### Calculated mean nearest-neighbour distance and density of crystals that contain nitrogen

For 18 crystals that contain nitrogen, the mean nearest-neighbour distance and density given here were obtained from SCAN calculations carried out with VASP.

| crystal | structure | mean nearest-neighbour distance (Å) | density (g/cm³) |
|---|---|---|---|
| B4P3N | P-43m | 1.7915 | 3.09 |
| AlBN2 | P-4m2 | 1.6927 | 3.40 |
| BN | zinc blende | 1.5620 | 3.51 |
| AlGaPN | Pmm2 | 2.0630 | 3.91 |
| ScAl2Ga2N5 | R3m | 1.9305 | 4.42 |
| YScAl2N4 | P4/mmm | 2.1392 | 4.57 |
| GaAlN2 | P3m1 | 1.9045 | 4.76 |
| GaAlN2 | P-4m2 | 1.9024 | 4.77 |
| Y2Sc5GaN8 | C222 | 2.2534 | 5.03 |
| InBPN | P3m1 | 1.8180 | 5.14 |
| Ga2AsN | P-4m2 | 2.1385 | 5.76 |
| TiV2N | P4/nmm | 2.1191 | 5.89 |
| TiVMoN3 | P3m1 | 2.0821 | 7.01 |
| In3As2N | Immm | 2.5362 | 7.25 |
| Zr2TiMo2N5 | R-3m | 2.1876 | 7.64 |
| Zr2TiTaN2 | Amm2 | 2.1492 | 8.46 |
| Ta3CN2 | Pmm2 | 2.0819 | 14.01 |
| TaW2N3 | R32 | 2.1911 | 15.95 |

Of all the crystals in the table, TaW2N3 shows the highest density (15.95 g/cm³) and B4P3N the lowest (3.09 g/cm³). In general, a larger mean nearest-neighbour distance goes along with a higher density in this set.

Y2Sc5GaN8 and Ta3CN2 go against this: Y2Sc5GaN8 has the larger mean nearest-neighbour distance of the two (2.2534 Å against 2.0819 Å), yet its density is lower (5.03 g/cm³ against 14.01 g/cm³). A further exception concerns AlGaPN and InBPN: AlGaPN has the larger mean nearest-neighbour distance of the two, 2.0630 Å against 1.8180 Å, yet its density is lower than that of InBPN, with 3.91 g/cm³ compared with 5.14 g/cm³. Averaged over the 3 entries that contain tantalum, the density is 12.81 g/cm³, compared with 5.08 g/cm³ for the rest.